The table lists ionisation energy, surface energy, electron affinity and band gap for 9 films that contain arsenic, calculated with PBEsol in Quantum ESPRESSO.

| crystal | crystal structure | film | ionisation energy (eV) | surface energy (J/m²) | electron affinity (eV) | band gap (eV) |
|---|---|---|---|---|---|---|
| AlGa2As2P(100) | I-4m2 | 5.9 Å | 5.22 | 0.83 | 5.04 | 0.180 |
| Ga3InSbAs3(010) | Cm | 6.3 Å | 4.92 | 0.59 | 4.76 | 0.164 |
| VZn2BAs4(100) | I-4 | 5.3 Å | 4.82 | 0.60 | 4.55 | 0.270 |
| Al4AsP3(11-20) | R3m | 7.8 Å | 5.65 | 0.92 | 4.45 | 1.201 |
| Al4InAs2P3(100) | Imm2 | 8.0 Å | 5.39 | 0.83 | 4.32 | 1.070 |
| GaIn4As2P3(11-20) | R3m | 8.3 Å | 5.13 | 0.58 | 3.97 | 1.159 |
| Ga3In2As5(100) | C2 | 18.5 Å | 4.75 | 0.82 | 3.92 | 0.835 |
| Ga2In3As2P3(010) | Imm2 | 4.1 Å | 4.94 | 0.55 | 3.89 | 1.044 |
| Ga2AsP(11-20) | P3m1 | 7.8 Å | 5.36 | 0.66 | 3.88 | 1.485 |

Of all the entries, Ga2AsP(11-20) reaches the largest band gap and Ga3InSbAs3(010) the smallest, with 1.485 eV and 0.164 eV respectively. In most pairs of crystals, the one with the larger band gap has the smaller electron affinity. The tendency does not hold for Al4AsP3(11-20) and Ga3In2As5(100). Although the band gap of Al4AsP3(11-20) is larger (1.201 eV compared with 0.835 eV), its electron affinity of 4.45 eV is larger than the 3.92 eV of Ga3In2As5(100).